The table lists the minimum direct gap and mean nearest-neighbour distance of 13 crystals that contain nitrogen, which we calculate with r2SCAN in GPAW.

```
crystal    structure  minimum direct gap (eV)  mean nearest-neighbour distance (Å)
NaTiCuN2       P-4m2                     1.63                               2.1188
ScAl2B5N8         Cm                     3.25                               1.6535
SrZn2N2        P-3m1                     0.94                               2.2276
ScB3N4         P-43m                     4.00                               1.6919
Al3As2N         Imm2                     0.34                               2.1002
Sr2ZnN2       I4/mmm                     1.13                               2.1143
Zn2SiGeN4         Pc                     3.28                               1.8312
GaAlN2        Pmn2_1                     3.44                               1.9044
ScAlN2         P-4m2                     3.38                               1.9709
Hf3Ge3N8          C2                     2.16                               1.8909
Sn3N4         P6_3/m                     0.56                               2.0244
Hf3Ge3N8         P-6                     2.05                               1.9058
ScIn3N4           Pc                     1.19                               2.1288
```

Sorting by minimum direct gap, we find that the mean nearest-neighbour distance mostly falls as the minimum direct gap rises. A case that does not fit is the comparison of NaTiCuN2 (minimum direct gap 1.63 eV, mean nearest-neighbour distance 2.1188 Å) with Sn3N4 (minimum direct gap 0.56 eV, mean nearest-neighbour distance 2.0244 Å), where the larger minimum direct gap is accompanied by a larger mean nearest-neighbour distance. Another exception concerns GaAlN2 and ScAl2B5N8. The minimum direct gap of GaAlN2 reaches 3.44 eV, while that of ScAl2B5N8 is 3.25 eV, but the mean nearest-neighbour distance of GaAlN2 is larger at 1.9044 Å compared with 1.6535 Å for ScAl2B5N8. The mean minimum direct gap is 2.96 eV among the 4 crystals that contain scandium and 1.73 eV among the others. The minimum direct gap spans from 0.34 eV for Al3As2N to 4.00 eV for ScB3N4.